## Table of net spin moment per atom and maximum atomic orbital moment for crystals that contain platinum

Below are net spin moment per atom and maximum atomic orbital moment for 8 crystals that contain platinum. They come from calculations with PBEsol+SOC, carried out in VASP 6.6.1. The structures used here come from earlier relaxations with PBEsol. The mean atomic mass is not a calculated result. It follows directly from the formula.

| crystal | mean atomic mass (u) | net moment per atom (μB) | max. orbital moment of an atom (μB) |
|---|---|---|---|
| FeCo2Pt (P4/mmm) | 92.2 | 1.6 | 0.075 |
| Co7Pt (Fm-3m) | 76.0 | 1.5 | 0.077 |
| FeCoPdPt (Pmmm) | 104.1 | 1.4 | 0.091 |
| Fe3Ni7PdPt (Pmmm) | 73.3 | 1.1 | 0.070 |
| Co3Ni7PdPt (Pmmm) | 74.1 | 0.8 | 0.105 |
| CoCuPdPt (Pmmm) | 106.0 | 0.6 | 0.168 |
| Ni3Pt (Cu3Au type) | 92.8 | 0.5 | 0.095 |
| Mn3Pt (P-4m2) | 90.0 | 0.0 | 0.051 |

Of all entries, FeCo2Pt shows the largest net spin moment per atom (1.6 μB) and Mn3Pt the smallest (0.0 μB). In this table I see no clear relation between net spin moment per atom and mean atomic mass.